## Calculated band gap on the k-point mesh and maximum atomic spin moment for crystals of space group Fmmm

The table below lists the band gap on the k-point mesh and maximum atomic spin moment of 17 crystals of space group Fmmm, calculated with PBE+U in VASP 6.6.1. Zero stands for any gap under 0.1 eV. The mean atomic mass was not a result of the calculations. It followed from the chemical formula.

```
crystal      gap on the k-point mesh (eV)  max. spin moment of an atom (μB)  mean atomic mass (u)
Li2V3O7                              1.04                               1.1                    23
K2NaCo2F7                            3.39                               2.8                    29
Sr2LiMn3O6                           0.24                               3.4                    37
Rb2NaCo2F7                           3.40                               2.8                    37
Sr2LiCo3O6                           0.86                               1.6                    38
Sr2MnFeO5                            0.00                               4.2                    41
Ba2LiFe3O6                           1.20                               3.7                    45
Ba2Sc2CoO6                           0.22                               2.7                    47
Sr4In2Fe2O9                          1.66                               3.7                    49
Cs2RbCo2F7                           3.43                               2.8                    50
Ba2LaFe3O7                           1.25                               4.2                    53
Ba2InNiO5                            0.00                               1.7                    59
Ba4In2Fe2O9                          1.68                               3.6                    61
Eu3Rh8C6                             0.00                               6.8                    79
Gd2Rh5C4                             0.00                               7.0                    80
Eu2Rh5Si4                            0.00                               6.7                    85
Eu2Au5C4                             0.00                               6.8                   122
```

The upper end of the maximum atomic spin moment range was 7.0 μB, for Gd2Rh5C4. The lower end was 1.1 μB, for Li2V3O7. A larger maximum atomic spin moment mostly went together with a higher mean atomic mass. The trend did not hold for Sr2MnFeO5 compared with Ba2InNiO5. Although Sr2MnFeO5 had the larger maximum atomic spin moment (4.2 μB versus 1.7 μB), its mean atomic mass (41 u) was lower than that of Ba2InNiO5 (59 u).